The table below gives formation energy and mean nearest-neighbour distance for 9 crystals of two elements, calculated with LAK using VASP 6.6.1. The mean atomic mass is included for reference. It follows from the formula and involves no calculation of the crystal.

| crystal | formation energy (eV/atom) | mean atomic mass (u) | mean nearest-neighbour distance (Å) |
|---|---|---|---|
| YBi2 (Cmce) | -0.454 | 168.96 | 3.1876 |
| MoC (WC type) | -0.129 | 53.98 | 2.2107 |
| Cr2In (I4/mmm) | 0.666 | 72.94 | 2.5646 |
| Hf2Ag (I4/mmm) | -0.015 | 154.95 | 3.0698 |
| Ge5C3 (Amm2) | 0.940 | 49.90 | 2.0205 |
| Si5Ge3 (P3m1) | 0.048 | 44.79 | 2.4040 |
| TiB2 (I4_1/amd) | -1.058 | 23.16 | 1.9534 |
| PtRu (WC type) | 0.115 | 148.07 | 2.7460 |
| HfCd (P4/nmm) | -0.036 | 145.45 | 3.0881 |

As a rule, the mean nearest-neighbour distance is larger where the mean atomic mass is higher. This is a tendency, not a strict law. MoC and Si5Ge3 go against this tendency. MoC has the higher mean atomic mass of the two (53.98 u against 44.79 u), yet its mean nearest-neighbour distance (2.2107 Å) is smaller than that of Si5Ge3 (2.4040 Å). The largest mean nearest-neighbour distance here is that of YBi2, 3.1876 Å, and the smallest is that of TiB2, 1.9534 Å.